## Densities across a set of crystals of two elements

For 8 crystals of two elements the table gives densities. The numbers were calculated with BLYP+D3(BJ), run in the unnamed code. No calculation is needed for the mean atomic mass, since the formula fixes it.

| crystal | mean atomic mass (u) | density (g/cm³) |
|---|---|---|
| BN (Fmm2) | 12.41 | 2.3 |
| Si3N4 (P-43m) | 20.04 | 3.4 |
| TiH (rock salt) | 24.44 | 4.8 |
| NaCl (rock salt) | 29.22 | 2.3 |
| InP (zinc blende) | 72.90 | 4.7 |
| TaN (WC type) | 97.48 | 15.1 |
| FePt (P4/mmm) | 125.46 | 15.2 |
| AuW (zinc blende) | 190.41 | 13.1 |

On the whole, the crystals with a higher density are also the ones with a higher mean atomic mass. Si3N4 breaks this: its density is higher than that of NaCl, 3.4 g/cm³ against 2.3 g/cm³, yet its mean atomic mass is lower, 20.04 u against 29.22 u. Why is NaCl less dense than Si3N4 when its atoms are heavier? Density is mean atomic mass over volume per atom. The volume per atom of NaCl is 20.8 Å³, against 9.8 Å³ for Si3N4, and that more than cancels the extra mass.